Table of formation energy, elastic constant C13 and elastic constant C33 for crystals that contain strontium

The table lists the formation energy, elastic constant C13 and elastic constant C33 of 6 crystals that contain strontium, calculated with PBEsol in Quantum ESPRESSO.

```
crystal           formation energy (eV/atom)  C13 (GPa)  C33 (GPa)
Sr2ScVO6 (I4/m)                      -3.0830     108.90     308.36
SrWO4 (I4_1/a)                       -2.7029      44.69     105.58
SrHCl (P6_3/mmc)                     -1.5798      24.13      48.90
SrAgO2 (P4/mmm)                      -1.5542      28.98     138.14
SrGa2H2 (P-3m1)                      -0.4783      19.36      68.67
SrGaSiH (P3m1)                       -0.4741      24.61      66.36
```

Of all entries, SrGaSiH has the highest formation energy (-0.4741 eV/atom) and Sr2ScVO6 the lowest formation energy (-3.0830 eV/atom). In general, the formation energy is lower where the elastic constant C13 is higher. SrAgO2 and SrHCl are one exception to this tendency: SrAgO2 has the higher elastic constant C13 (28.98 GPa against 24.13 GPa), yet its formation energy is higher (-1.5542 eV/atom against -1.5798 eV/atom). The mean formation energy is -2.4467 eV/atom for the 3 crystals that contain oxygen and -0.8441 eV/atom for the others.